## The elastic constant C12, transverse speed of sound and maximum zone-centre phonon frequency without LO shift of crystals of space group P3m1 from calculation

This table holds calculated elastic constant C12, transverse speed of sound and maximum zone-centre phonon frequency without LO shift for 8 crystals of space group P3m1. The calculations used PET-OMat-S and were run in UPET. The mean atomic mass column is derived from the formulas, not from the calculations.

\begin{tabular}{lrrrr}
\hline
crystal & mean atomic mass (u) & C12 (GPa) & transverse speed of sound (km/s) & max. phonon at Γ, no LO shift (cm⁻¹) \\
\hline
Cd2HgSeS2 & 94.8 & 37.60 & 1.7 & 269 \\
AlIn2P2N & 55.4 & 49.38 & 2.9 & 482 \\
CoCu2AuSn4 & 107.2 & 71.29 & 1.8 & 223 \\
Si4GeSn2C5 & 40.2 & 75.66 & 4.1 & 828 \\
HfWB & 124.4 & 109.54 & 2.3 & 639 \\
AlCuPt & 95.2 & 109.98 & 2.1 & 333 \\
ZrHfTaN3 & 82.1 & 174.10 & 3.1 & 531 \\
Ta2Mo3CN4 & 71.8 & 205.38 & 4.1 & 696 \\
\hline
\end{tabular}

Crystals that contain nitrogen (3 of them) average 3.4 km/s in transverse speed of sound, while the others average 2.4 km/s. The maximum zone-centre phonon frequency without LO shift and the transverse speed of sound tend to move together in this set: crystals with a higher maximum zone-centre phonon frequency without LO shift usually have a higher transverse speed of sound. The tendency does not hold for Cd2HgSeS2 and CoCu2AuSn4. With 269 cm⁻¹ against 223 cm⁻¹, Cd2HgSeS2 has the higher maximum zone-centre phonon frequency without LO shift, but its transverse speed of sound, 1.7 km/s, is lower than that of CoCu2AuSn4, 1.8 km/s.